Below are the work function, density of states near the Fermi level and surface energy for 10 films that contain cobalt. I computed every value with PBE in Quantum ESPRESSO.

```
crystal,crystal structure,film,work function (eV),DOS within 0.2 eV of the Fermi level (states/eV per atom),surface energy (J/m²)
Fe4Co(0001),R-3m,8.2 Å,3.836,0.90,2.792
TaCo3(111),Cu3Au type,8.4 Å,4.889,1.60,2.768
Co4Ir(001),C2/m,10.7 Å,4.416,1.30,2.623
FeCo2(0001),CdI2 type,6.2 Å,4.896,1.12,2.156
CoNiSi2(100),Pmn2_1,7.9 Å,4.619,0.48,2.000
Co3Cu2(001),Immm,6.3 Å,4.493,0.94,1.716
Co2NiSiGe(11-20),P-6m2,3.8 Å,4.582,1.01,1.503
CoGe(110),C2/m,10.7 Å,4.695,0.80,1.498
LaCo2SiGe(100),I4mm,8.0 Å,4.038,0.71,1.418
CoNiSi4(100),C2/m,12.4 Å,4.896,0.27,1.296
```

TaCo3(111) and FeCo2(0001) have nearly the same work function (4.889 eV and 4.896 eV), but clearly different surface energies (2.768 J/m² and 2.156 J/m²). In these crystals the work function and the surface energy look unrelated.